The table below lists 9 films that contain tantalum. For each crystal it gives the surface energy, density of states near the Fermi level and mean nearest-neighbour distance. All values were calculated with PBEsol in GPAW.

```
crystal        crystal structure    film  surface energy (J/m²)  DOS within 0.2 eV of the Fermi level (states/eV per atom)  mean nearest-neighbour distance (Å)
TaC(110)               rock salt  12.6 Å                  3.620                                                      0.407                               2.1686
TaN(10-10)                 P-62m  16.5 Å                  2.967                                                      0.238                               2.0767
TaVP2(100)                  Imm2   6.4 Å                  2.920                                                      0.806                               2.3526
TaVRu2(110)               P4/mmm   6.2 Å                  2.913                                                      1.044                               2.5689
TaAgW3(010)                   Cm   9.1 Å                  2.707                                                      0.809                               2.6648
TaWN2(11-20)               P-6m2   8.7 Å                  2.427                                                      0.345                               2.1098
TaSiGe(0001)              P3_212  11.1 Å                  2.301                                                      0.684                               2.5900
Hf2TaC3(010)                Immm   9.1 Å                  1.882                                                      0.210                               2.2079
TaSiC2(10-10)             P6_3mc  11.1 Å                  1.784                                                      0.223                               1.9219
```

Let us start with the density of states near the Fermi level. TaVRu2(110) has the highest density of states near the Fermi level in the table, at 1.044 states/eV per atom. Hf2TaC3(010) has the lowest, at 0.210 states/eV per atom. The density of states near the Fermi level and the mean nearest-neighbour distance tend to move together. Where the density of states near the Fermi level is higher, the mean nearest-neighbour distance is usually larger too. A few crystals may not follow this. The trend has exceptions, and TaN(10-10) and Hf2TaC3(010) are one example. TaN(10-10) has a higher density of states near the Fermi level than Hf2TaC3(010) (0.238 states/eV per atom versus 0.210 states/eV per atom). Still, the mean nearest-neighbour distance of TaN(10-10) is smaller (2.0767 Å versus 2.2079 Å). The table contains 3 crystals that contain carbon. For these, the mean density of states near the Fermi level comes to 0.280 states/eV per atom. For all others it comes to 0.654 states/eV per atom.